With LDA in Quantum ESPRESSO, the density of states near the Fermi level, mean nearest-neighbour distance and lattice parameter c were calculated for 7 crystals of space group P3m1 that contain ruthenium, and the table collects the results. The mean atomic mass comes from the formula, not from the calculations.

```
crystal    mean atomic mass (u)  DOS within 0.2 eV of the Fermi level (states/eV per atom)  mean nearest-neighbour distance (Å)  c (Å)
AgIrRuMo                    124                                                        0.7                                2.649  9.015
CoIrRu                      117                                                        1.2                                2.530  6.269
CuAgIrRu                    116                                                        0.7                                2.607  8.732
TiAgIrRu                    112                                                        1.3                                2.659  9.077
NiPtRuSi6                    58                                                        0.3                                2.363  9.823
NiPdRuSi6                    48                                                        0.3                                2.364  9.689
CoNiRuSi6                    43                                                        0.3                                2.298  9.459
```

In the table, the largest lattice parameter c belongs to NiPtRuSi6 (9.823 Å) and the smallest lattice parameter c to CoIrRu (6.269 Å). Crystals with a larger lattice parameter c tend to have a lower mean atomic mass. A counterexample is NiPtRuSi6, whose lattice parameter c of 9.823 Å is larger than the 9.459 Å of CoNiRuSi6, while its mean atomic mass, 58 u, is higher than the 43 u found for CoNiRuSi6.